The table below gives the net spin moment per atom, degree of spin polarisation near the Fermi level, mean nearest-neighbour distance and formation energy of 6 crystals of space group P4/mmm. All values come from PBEsol calculations carried out in GPAW 26.7.0.

| crystal | net moment per atom (μB) | degree of spin polarisation (%) | mean nearest-neighbour distance (Å) | formation energy (eV/atom) |
|---|---|---|---|---|
| Fe4Co3Pd | 2.1 | 57 | 2.45 | -0.013 |
| CsTiICl2 | 0.4 | 100 | 2.81 | -1.475 |
| MnAl2Fe | 0.6 | 61 | 2.48 | -0.291 |
| Fe6PtGe | 1.7 | 8 | 2.51 | -0.078 |
| Fe3Co2Ni | 2.0 | 73 | 2.43 | 0.014 |
| Ti3Ag5 | 0.2 | 2 | 2.79 | 0.033 |

As a rule, though not without exception, the crystals with the larger net spin moment per atom show the smaller mean nearest-neighbour distance. Compare Fe4Co3Pd with Fe3Co2Ni. The net spin moment per atom of Fe4Co3Pd is larger (2.1 μB against 2.0 μB), while its mean nearest-neighbour distance is larger (2.45 Å against 2.43 Å). CsTiICl2 shows the largest mean nearest-neighbour distance in the table (2.81 Å), while Fe3Co2Ni shows the smallest (2.43 Å).